Calculated mean nearest-neighbour distance and surface energy for a set of films with (100) faces

Listed below are 19 films with (100) faces together with their mean nearest-neighbour distance and surface energy. These quantities were computed with PET-OMat-S, and the calculations were run in UPET.

| crystal | crystal structure | film | mean nearest-neighbour distance (Å) | surface energy (J/m²) |
|---|---|---|---|---|
| Mn2As(100) | P4/nmm | 8.9 Å | 2.4597 | 1.28 |
| Al2Ga2P3Cl3(100) | C2 | 10.2 Å | 2.3627 | 0.39 |
| NiGe(100) | Pnma | 10.8 Å | 2.3718 | 1.63 |
| MgAlB4(100) | Immm | 4.6 Å | 1.9130 | 2.43 |
| CoCu4(100) | C2/m | 11.0 Å | 2.4981 | 1.79 |
| HfVO4(100) | P2_1 | 9.6 Å | 1.9625 | 1.20 |
| MnAlGe(100) | P4/nmm | 5.8 Å | 2.5071 | 1.35 |
| Ag2IBr(100) | P4/nmm | 8.6 Å | 2.6930 | −0.05 |
| CoNiPt(100) | P4/nmm | 3.9 Å | 2.4155 | 2.19 |
| CoNi3(100) | I4/mmm | 3.5 Å | 2.3803 | 2.39 |
| ZrWTe8(100) | P422 | 13.2 Å | 2.8715 | 0.06 |
| CuBiS2(100) | Pnma | 9.2 Å | 2.3942 | 0.30 |
| ZrSiO4(100) | I-4m2 | 5.6 Å | 1.7752 | 0.59 |
| Ga3Fe(100) | P4_2/mnm | 12.4 Å | 2.4004 | 1.53 |
| Co3NiPd2O6(100) | C2/m | 21.4 Å | 1.9196 | 0.92 |
| B3P2N(100) | Imm2 | 7.5 Å | 1.6693 | 1.14 |
| Nb2W3Mo2(100) | C2/m | 9.9 Å | 2.6977 | 2.95 |
| PdSi(100) | Pnma | 8.4 Å | 2.4245 | 1.38 |
| GaIn4Bi5(100) | I-4m2 | 9.6 Å | 2.9175 | 0.25 |

The surface energy does not follow the mean nearest-neighbour distance in any recognizable way across the crystals listed. Al2Ga2P3Cl3(100) and CoNi3(100) have nearly the same mean nearest-neighbour distance, 2.3627 Å and 2.3803 Å, yet their surface energies differ clearly, at 0.39 J/m² and 2.39 J/m².